# Computed mean nearest-neighbour distance, surface energy and density of states near the Fermi level of selected films that contain lanthanum

For 15 films that contain lanthanum, the mean nearest-neighbour distance, surface energy and density of states near the Fermi level were calculated with Quantum ESPRESSO at the PBEsol level and are given in the table.

<table>
<tr><th>crystal</th><th>crystal structure</th><th>film</th><th>mean nearest-neighbour distance (Å)</th><th>surface energy (J/m²)</th><th>DOS within 0.2 eV of the Fermi level (states/eV per atom)</th></tr>
<tr><td>SrLa(11-20)</td><td>WC type</td><td>9.6 Å</td><td>3.60</td><td>0.603</td><td>1.85</td></tr>
<tr><td>La2Sb(100)</td><td>I4/mmm</td><td>6.9 Å</td><td>3.26</td><td>0.925</td><td>1.51</td></tr>
<tr><td>LaAu(110)</td><td>CsCl type</td><td>15.8 Å</td><td>3.08</td><td>0.787</td><td>0.96</td></tr>
<tr><td>LaNi2Si(11-20)</td><td>R-3m</td><td>8.0 Å</td><td>2.45</td><td>1.617</td><td>0.81</td></tr>
<tr><td>LaZnNi(10-10)</td><td>P-62m</td><td>12.3 Å</td><td>2.66</td><td>1.302</td><td>0.80</td></tr>
<tr><td>LaInPt(10-10)</td><td>P-62m</td><td>19.8 Å</td><td>2.89</td><td>1.235</td><td>0.77</td></tr>
<tr><td>La2InNi2(100)</td><td>P4/mbm</td><td>3.8 Å</td><td>2.50</td><td>1.097</td><td>0.76</td></tr>
<tr><td>LaTe(001)</td><td>rock salt</td><td>12.8 Å</td><td>3.15</td><td>0.470</td><td>0.72</td></tr>
<tr><td>LaNi2As2(100)</td><td>P4/nmm</td><td>4.2 Å</td><td>2.43</td><td>1.059</td><td>0.59</td></tr>
<tr><td>LaMg2Ni(001)</td><td>Cmcm</td><td>16.5 Å</td><td>2.74</td><td>1.014</td><td>0.56</td></tr>
<tr><td>LaIn3(111)</td><td>Cu3Au type</td><td>5.4 Å</td><td>3.04</td><td>0.839</td><td>0.53</td></tr>
<tr><td>LaIr2Si2(100)</td><td>P4/nmm</td><td>8.4 Å</td><td>2.53</td><td>1.720</td><td>0.52</td></tr>
<tr><td>LaSbTe(100)</td><td>P4/nmm</td><td>10.9 Å</td><td>3.11</td><td>0.921</td><td>0.45</td></tr>
<tr><td>LaC2(001)</td><td>I4/mmm</td><td>16.3 Å</td><td>1.72</td><td>0.929</td><td>0.37</td></tr>
<tr><td>LaBi(001)</td><td>rock salt</td><td>9.8 Å</td><td>3.23</td><td>0.543</td><td>0.13</td></tr>
</table>

For most crystals in the table, a larger mean nearest-neighbour distance corresponds to a lower surface energy. The trend is broken by LaZnNi(10-10) and LaC2(001). With 2.66 Å, LaZnNi(10-10) has a larger mean nearest-neighbour distance than LaC2(001) with 1.72 Å, but the surface energy of LaZnNi(10-10) (1.302 J/m²) is higher than that of LaC2(001) (0.929 J/m²). The 5 crystals that contain nickel have a mean surface energy of 1.218 J/m². For the others, the mean is 0.897 J/m².